Data on crystals that contain gold: elastic constant C13 and Debye temperature

Calculations with PET-OMat-S in UPET 0.3.1 gave the elastic constant C13 and Debye temperature listed here for 10 crystals that contain gold.

```
crystal            C13 (GPa)  elastic Debye temperature (K)
InAuSb2 (R3m)           36.0                         103.38
Al5Au4Sn3 (P-42m)       67.0                         191.70
InAuP2 (P-4m2)          52.9                         198.53
AuPtSn2 (P-3m1)         74.2                         160.99
GaAuO2 (R-3m)           92.2                         339.51
InAuPdSb (P3m1)         68.2                         157.20
Cu2AuBi3 (P-3m1)        48.7                         145.18
Co5Ag6Au (P3m1)         76.5                         241.66
ScAuP (P-62m)           85.8                         208.51
YAuSe2 (P3m1)           24.0                         136.00
```

At 339.51 K, the Debye temperature of GaAuO2 is the highest in the table. The lowest is that of InAuSb2, at 103.38 K. Across the table, the elastic constant C13 tends to be higher in crystals whose Debye temperature is higher. InAuP2 departs from this pattern relative to AuPtSn2. Its Debye temperature is higher, 198.53 K against 160.99 K, while its elastic constant C13 is lower, 52.9 GPa against 74.2 GPa.